Numerical experiment: density, effective electron mass, volume per atom and band gap of crystals that contain barium

For each of 7 crystals that contain barium, the density, effective electron mass, volume per atom and band gap were calculated with optB88-vdW in SIESTA 5.4.2 and entered in the table below.

| crystal | density (g/cm³) | electron mass (mₑ) | volume per atom (Å³) | band gap (eV) |
|---|---|---|---|---|
| BaSc2B2O7 (R32) | 2.8 | 0.605 | 17.87 | 4.122 |
| BaO (P4/nmm) | 6.2 | 0.541 | 20.55 | 3.440 |
| Ba3SrO4 (Pm-3m) | 5.7 | 0.486 | 20.49 | 2.191 |
| BaS (rock salt) | 4.2 | 0.411 | 33.15 | 2.329 |
| Ba2TeS (P4/mmm) | 4.7 | 0.329 | 38.61 | 2.067 |
| BaCl2 (fluorite) | 3.5 | 0.324 | 32.74 | 5.573 |
| BaTe (rock salt) | 5.1 | 0.317 | 43.43 | 2.115 |

Of the crystals in the table, BaSc2B2O7 has the largest effective electron mass, at 0.605 mₑ, and BaTe the smallest, at 0.317 mₑ. Sorting the table by volume per atom shows the effective electron mass decreasing for the most part. The tendency fails for BaO relative to Ba3SrO4: the volume per atom is larger for BaO (20.55 Å³, as against 20.49 Å³), whereas the effective electron mass is larger (0.541 mₑ, as against 0.486 mₑ). Dividing the table by whether the crystals contain oxygen gives a mean effective electron mass of 0.544 mₑ for the 3 that do and 0.345 mₑ for those that do not.